## Calculated density and density of states near the Fermi level of crystals of space group Cmcm

For 19 crystals of space group Cmcm, we worked out the density and density of states near the Fermi level. The method was PBEsol, and the program was SIESTA 5.4.2. The table shows the values.

| crystal | density (g/cm³) | DOS within 0.2 eV of the Fermi level (states/eV per atom) |
|---|---|---|
| NbV2C | 7.35 | 0.5 |
| AgAuO2 | 9.66 | 0.2 |
| VB | 5.74 | 0.3 |
| CrB | 6.38 | 0.7 |
| NiCu2Sn | 9.39 | 0.5 |
| ZrV2C | 6.77 | 0.7 |
| BaGe | 5.45 | 0.3 |
| Cu2Pt | 14.03 | 0.3 |
| NaCoF3 | 4.18 | 1.0 |
| HfSi | 10.28 | 0.3 |
| Ta3Ru | 16.27 | 0.5 |
| Ti3Ru | 6.68 | 1.0 |
| TiSi | 4.32 | 0.4 |
| VGa | 7.22 | 0.6 |
| ZrSi | 5.72 | 0.3 |
| BaPb | 7.17 | 0.4 |
| TiSi2 | 4.12 | 0.3 |
| AlCu2 | 6.94 | 0.3 |
| MgAg | 6.01 | 0.3 |

In the table, the density ranges from 4.12 g/cm³ for TiSi2 to 16.27 g/cm³ for Ta3Ru. So Ta3Ru has the highest density and TiSi2 the lowest density. For these crystals, the density does not follow the density of states near the Fermi level in any clear way.

The 3 crystals that contain copper have a mean density of 10.12 g/cm³. For the rest, the mean is 7.08 g/cm³. In the series TiSi 4.32 g/cm³, ZrSi 5.72 g/cm³, HfSi 10.28 g/cm³, one element moves down its group. The density goes up every time.